The table lists electron affinity, ionisation energy, surface energy and band gap for 10 films with (11-20) faces, calculated with PBE in VASP.

```
crystal	crystal structure	film	electron affinity (eV)	ionisation energy (eV)	surface energy (J/m²)	band gap (eV)
RbLuSe2(11-20)	R-3m	6.2 Å	2.522	4.03	0.6	1.503
MgZn4S5(11-20)	R3m	5.8 Å	3.435	6.16	0.4	2.725
ZnCd2S3(11-20)	P3m1	4.1 Å	3.777	6.06	0.3	2.283
ZnSe(11-20)	wurtzite	4.0 Å	3.333	6.03	0.2	2.698
AlGaSbP(11-20)	P3m1	4.1 Å	3.818	5.42	0.4	1.606
In5As4P(11-20)	R3m	6.5 Å	4.381	4.97	0.5	0.590
LiBiO3(11-20)	R-3c	5.5 Å	6.550	6.97	0.9	0.420
ScAlInN3(11-20)	P3m1	9.4 Å	4.137	4.50	1.8	0.368
Zn5Se2S3(11-20)	R3m	3.9 Å	3.265	6.04	0.3	2.775
Zn4CdTe2S3(11-20)	R3m	8.3 Å	3.840	5.53	0.2	1.693
```

The mean surface energy is 0.3 J/m² for the 5 crystals that contain zinc and 0.8 J/m² for the remainder. A higher surface energy generally goes with a smaller band gap in this set.

The trend does not hold for MgZn4S5(11-20) and Zn4CdTe2S3(11-20). With 0.4 J/m² against 0.2 J/m², the surface energy of MgZn4S5(11-20) is higher, while its band gap, 2.725 eV against 1.693 eV, is larger. Zn5Se2S3(11-20) is a further exception: its surface energy is higher than that of ZnSe(11-20) (0.3 J/m² against 0.2 J/m²), yet its band gap is larger (2.775 eV against 2.698 eV).